We calculated the volume per atom and density of 8 crystals of four elements with MACE-MPA-0, using MACE. The results are listed below.

```
crystal              volume per atom (Å³)  density (g/cm³)
Hf2Ti2WC5 (R3m)                      11.2            10.34
ZrRu2PbO6 (P4/mmm)                   12.3             8.08
MgZn4CdO6 (P3)                       13.0             5.25
Co2NiIrAs2 (P-62m)                   13.3            10.80
La2ZrZnO6 (Fm-3m)                    13.6             6.47
BaNaPdH3 (P6_3/mmc)                  16.4             4.56
SrMgCuAs2 (P3m1)                     23.5             4.61
GaIn3SbP3 (R3m)                      27.3             4.78
```

The density is highest for Co2NiIrAs2, at 10.80 g/cm³, and lowest for BaNaPdH3, at 4.56 g/cm³. There is a tendency for the volume per atom to be smaller when the density is higher. The tendency does not hold for Co2NiIrAs2 and ZrRu2PbO6. Although Co2NiIrAs2 has a higher density (10.80 g/cm³ against 8.08 g/cm³), its volume per atom of 13.3 Å³ is larger than the 12.3 Å³ of ZrRu2PbO6. Although Co2NiIrAs2 has the larger volume per atom, it is the denser of the two. Its atoms are heavier on average, 86 u against 60 u for ZrRu2PbO6. Likewise, the volume per atom of GaIn3SbP3 is larger than that of BaNaPdH3 (27.3 Å³ against 16.4 Å³), even though GaIn3SbP3 has the higher density, 4.78 g/cm³ against 4.56 g/cm³. The higher density of GaIn3SbP3 compared with BaNaPdH3 comes from its heavier atoms. The mean atomic mass is 79 u for GaIn3SbP3 and 45 u for BaNaPdH3, and this outweighs the larger volume per atom of GaIn3SbP3. Similar densities do not guarantee similar volumes per atom: BaNaPdH3 has 4.56 g/cm³ and 16.4 Å³, SrMgCuAs2 has 4.61 g/cm³ and 23.5 Å³.